The following table contains the transverse speed of sound, elastic constant C11, maximum zone-centre phonon frequency without LO shift and elastic constant C44 of 10 crystals of space group P4/mmm. None of the values are measured. They were obtained from calculations with MACE-MPA-0 in MACE.

```
crystal,transverse speed of sound (km/s),C11 (GPa),"max. phonon at Γ, no LO shift (cm⁻¹)",C44 (GPa)
Cs2TaNbO6,3.81,309.45,663.8,105.4
FeCoNi6,3.47,307.07,263.9,138.7
ZnFeCo2,3.20,243.95,226.9,119.2
Al5Ni,3.07,146.02,279.6,31.0
NbCo2Ru,3.04,337.74,206.1,131.7
MnCo2Ni2CuPt2,2.64,261.34,241.6,112.5
GeSnS2,2.36,98.97,142.8,14.2
MgSnTe2,1.93,63.48,93.6,16.1
Ni2AuSn,1.89,199.01,185.5,69.5
Hf2NiIr,1.39,173.08,151.1,49.6
```

In general, the elastic constant C11 is higher where the elastic constant C44 is higher, with some exceptions. The comparison of ZnFeCo2 with Cs2TaNbO6 runs against this pattern. Although ZnFeCo2 has a higher elastic constant C44 (119.2 GPa versus 105.4 GPa), its elastic constant C11 of 243.95 GPa is lower than that of Cs2TaNbO6 (309.45 GPa). The 3 crystals that contain tin have a mean elastic constant C11 of 120.49 GPa, compared with 254.09 GPa for the others.